## Calculated volume per atom, density and density of states near the Fermi level of crystals that contain gold

For 9 crystals that contain gold, the volume per atom, density and density of states near the Fermi level were calculated with r2SCAN, using VASP, and are given below.

| crystal | volume per atom (Å³) | density (g/cm³) | DOS within 0.2 eV of the Fermi level (states/eV per atom) |
|---|---|---|---|
| Ni3Au (Cu3Au type) | 12.29 | 12.6 | 1.375 |
| GaAuRe2 (P4/mmm) | 14.94 | 17.8 | 0.745 |
| AuIr (CsCl type) | 15.97 | 20.2 | 0.874 |
| AgAuO (P4/mmm) | 16.04 | 11.1 | 0.223 |
| Ni3Au3Sn2 (R-3m) | 16.26 | 12.8 | 0.447 |
| CoCuAuSn (P3m1) | 16.98 | 10.7 | 0.551 |
| MgAuP (P4/nmm) | 17.81 | 7.8 | 0.069 |
| AlAuTeSe (P4mm) | 22.36 | 8.0 | 0.226 |
| CsRbAgAuCl6 (F-43m) | 26.84 | 4.6 | 0.232 |

Of the crystals in the table, AuIr had the highest density, at 20.2 g/cm³, and CsRbAgAuCl6 the lowest, at 4.6 g/cm³. In most cases, a larger volume per atom went with a lower density. The tendency did not hold for AuIr and Ni3Au. AuIr had a volume per atom of 15.97 Å³ and a density of 20.2 g/cm³, while Ni3Au had 12.29 Å³ and 12.6 g/cm³, so the larger volume per atom came with the higher density. The atoms of AuIr took up more room than those of Ni3Au, yet AuIr was the denser crystal. The reason was its higher mean atomic mass, 194.59 u compared with 93.26 u. The volume per atom of AuIr, 15.97 Å³, was close to that of AgAuO, 16.04 Å³. Their densities differed clearly, however: 20.2 g/cm³ against 11.1 g/cm³.